The table brings together 12 films that contain niobium and their work function, mean nearest-neighbour distance and surface energy, every figure the result of a calculation with PBE, run in Quantum ESPRESSO.

| crystal | crystal structure | film | work function (eV) | mean nearest-neighbour distance (Å) | surface energy (J/m²) |
|---|---|---|---|---|---|
| NbWCN(11-20) | P3m1 | 4.4 Å | 4.1 | 2.086 | 3.198 |
| TaNbCN(11-20) | P3m1 | 4.5 Å | 4.1 | 2.105 | 2.777 |
| NbW(010) | Cmmm | 13.7 Å | 4.6 | 2.757 | 2.642 |
| NbNi3(100) | I4/mmm | 3.6 Å | 4.5 | 2.450 | 2.522 |
| Ti3NbAl2C2(11-20) | P3m1 | 6.1 Å | 3.3 | 2.217 | 2.442 |
| HfNb3N4(100) | Imm2 | 4.5 Å | 3.9 | 2.044 | 2.376 |
| ZrHfNbN3(100) | P2_1/m | 16.7 Å | 4.2 | 2.179 | 2.369 |
| NbAlRu2(110) | P4/mmm | 4.4 Å | 4.6 | 2.578 | 2.204 |
| NbAs(100) | I4_1md | 6.9 Å | 4.6 | 2.568 | 2.150 |
| Nb4CN2(100) | I4/mmm | 6.6 Å | 3.4 | 2.127 | 1.634 |
| TaNbC2(100) | C2/m | 9.0 Å | 3.5 | 2.139 | 1.524 |
| Nb2SiC(110) | P4/mmm | 4.8 Å | 4.5 | 2.244 | 0.419 |

The mean nearest-neighbour distance and the work function move together for most of these crystals, a larger mean nearest-neighbour distance generally coming with a larger work function. The comparison of Ti3NbAl2C2(11-20) with NbWCN(11-20) goes against the trend. With 2.217 Å to 2.086 Å, Ti3NbAl2C2(11-20) has the larger mean nearest-neighbour distance, but with 3.3 eV to 4.1 eV, its work function is the smaller of the two. Ti3NbAl2C2(11-20) (2.217 Å) and Nb2SiC(110) (2.244 Å) are a near match in mean nearest-neighbour distance. In work function, however, they stand well apart, at 3.3 eV and 4.5 eV. A mean work function of 3.8 eV for the 6 crystals that contain carbon compares with 4.4 eV for all the others.